**Computed layer spacing, mean nearest-neighbour distance and energy above the bulk of selected sheets that contain sulfur**

This table holds calculated layer spacing, mean nearest-neighbour distance and energy above the bulk for 9 sheets that contain sulfur. The calculations used CHGNet 0.3.0+D3(BJ) as implemented in the chgnet package.

```
crystal      form  layer spacing (Å)  mean nearest-neighbour distance (Å)  energy above the bulk (J/m²)
TiS3     2 layers              8.717                               2.2569                          0.46
ZrS3     2 layers              8.682                               2.3462                          0.45
SiSeS    2 layers              5.966                               2.3523                          0.40
Al2SeS   2 layers              7.861                               2.3784                          0.60
PtS2     5 layers              4.679                               2.3892                          0.68
MoS2     4 layers              6.050                               2.4042                          0.47
MoSeS    3 layers              6.203                               2.4502                          0.52
ZrHfS4   2 layers              5.944                               2.5401                          0.37
SnS2     3 layers              5.768                               2.5800                          0.37
```

Of all entries, SnS2 shows the largest mean nearest-neighbour distance (2.5800 Å) and TiS3 the smallest mean nearest-neighbour distance (2.2569 Å). Where the layer spacing is larger, the mean nearest-neighbour distance is usually smaller.

Compare MoSeS and SiSeS: layer spacing 6.203 Å against 5.966 Å, mean nearest-neighbour distance 2.4502 Å against 2.3523 Å. Despite the larger layer spacing, MoSeS has the larger mean nearest-neighbour distance. Likewise, ZrHfS4 has a larger layer spacing than PtS2 (5.944 Å, 4.679 Å), and still its mean nearest-neighbour distance of 2.5401 Å is larger than the 2.3892 Å found for PtS2.